# Computed band gap, effective electron mass and effective hole mass of some single layers that contain selenium

Calculations with WC in GPAW give the band gap, effective electron mass and effective hole mass of the 7 single layers that contain selenium collected in the table. The geometries were not relaxed with the method used here but beforehand with r2SCAN.

| crystal | band gap (eV) | electron mass (mₑ) | hole mass (mₑ) |
|---|---|---|---|
| W2MoSe2S4 | 1.624 | 0.395 | 0.473 |
| Bi2Se3 | 1.045 | 0.134 | 0.972 |
| W2MoTe3Se2S | 1.236 | 0.447 | 0.523 |
| W2MoTe4Se2 | 1.126 | 0.416 | 0.489 |
| Al4TeSe2S | 1.578 | 0.419 | 0.249 |
| In4TeSe2S | 1.267 | 0.188 | 0.253 |
| Ga4TeSe2S | 1.442 | 0.189 | 0.212 |

On the whole, the band gap is smaller where the effective hole mass is larger, though the tendency is not without exceptions. Not every pair fits, however. For W2MoSe2S4 and Ga4TeSe2S the effective hole mass is 0.473 mₑ and 0.212 mₑ, and the band gap is 1.624 eV and 1.442 eV, so the larger effective hole mass here goes with the larger band gap.